For 6 crystals that contain antimony, I calculated the maximum atomic spin moments with LDA as implemented in CP2K. The results are collected in the following table. The crystal structures had been relaxed with r2SCAN before these calculations. I derived the mean atomic mass from the chemical formula, not from the calculations.

| crystal | structure | mean atomic mass (u) | max. spin moment of an atom (μB) |
|---|---|---|---|
| RbV2SbO6 | I-42m | 40.5 | 0.27 |
| Sc2TiSbO6 | R3 | 35.6 | 0.62 |
| NiSb2O6 | P-31m | 44.2 | 1.60 |
| Cr3NiSb4 | P-3m1 | 87.7 | 3.49 |
| FeSbO2F2 | C2/c | 41.3 | 4.11 |
| LaMnSbO | P4/nmm | 82.9 | 4.14 |

In this set, the maximum atomic spin moment is largest for LaMnSbO and smallest for RbV2SbO6. As a rule, though with some exceptions, I find a higher mean atomic mass for crystals whose maximum atomic spin moment is larger. This does not hold for Sc2TiSbO6 and RbV2SbO6. Although the maximum atomic spin moment of Sc2TiSbO6 is larger (0.62 μB compared with 0.27 μB), its mean atomic mass of 35.6 u is lower than the 40.5 u of RbV2SbO6. For FeSbO2F2 and LaMnSbO I obtain nearly equal maximum atomic spin moments (4.11 μB and 4.14 μB) but distinctly different mean atomic masses, namely 41.3 u and 82.9 u.